Films with (110) faces: maximum atomic spin moment and mean nearest-neighbour distance from calculation

The table below lists the maximum atomic spin moment and mean nearest-neighbour distance of 11 films with (110) faces, all calculated with PBE in GPAW 26.7.0.

| crystal | crystal structure | film | max. spin moment of an atom (μB) | mean nearest-neighbour distance (Å) |
|---|---|---|---|---|
| MnNi2Sn(110) | Heusler | 6.4 Å | 3.737 | 2.5515 |
| Nb3Mn2(110) | – | 12 Å, Mn at the surface | 3.355 | 2.6690 |
| MnGa(110) | P4/mmm | 11.5 Å | 3.141 | 2.6286 |
| Fe2CoPd(110) | P4/mmm | 5.8 Å | 2.977 | 2.4715 |
| FeNi(110) | P4/nmm | 5.3 Å | 2.913 | 2.4678 |
| Fe3Co(110) | Fm-3m | 6.0 Å | 2.738 | 2.4418 |
| Fe(110) | bcc | 16.0 Å | 2.549 | 2.4556 |
| Li3Al2Fe3(110) | – | 8 Å, Li at the surface | 2.190 | 2.5185 |
| BeCo(110) | CsCl type | 9.2 Å | 0.891 | 2.2299 |
| Hf2V3B5(110) | – | 8 Å, Hf at the surface | 0.062 | 2.1435 |
| VNiSi(110) | half-Heusler | 7.8 Å | 0.000 | 2.3242 |

The smallest maximum atomic spin moment is found for VNiSi(110) (0.000 μB), the largest maximum atomic spin moment for MnNi2Sn(110) (3.737 μB). In most cases, a larger mean nearest-neighbour distance goes together with a larger maximum atomic spin moment. One deviation concerns Li3Al2Fe3(110) and FeNi(110), where the mean nearest-neighbour distance is larger for Li3Al2Fe3(110) (2.5185 Å, compared with 2.4678 Å for FeNi(110)) but the maximum atomic spin moment of Li3Al2Fe3(110) (2.190 μB) is smaller than that of FeNi(110) (2.913 μB). A mean maximum atomic spin moment of 3.411 μB is found for the 3 entries that contain manganese, while the remaining entries give 1.790 μB.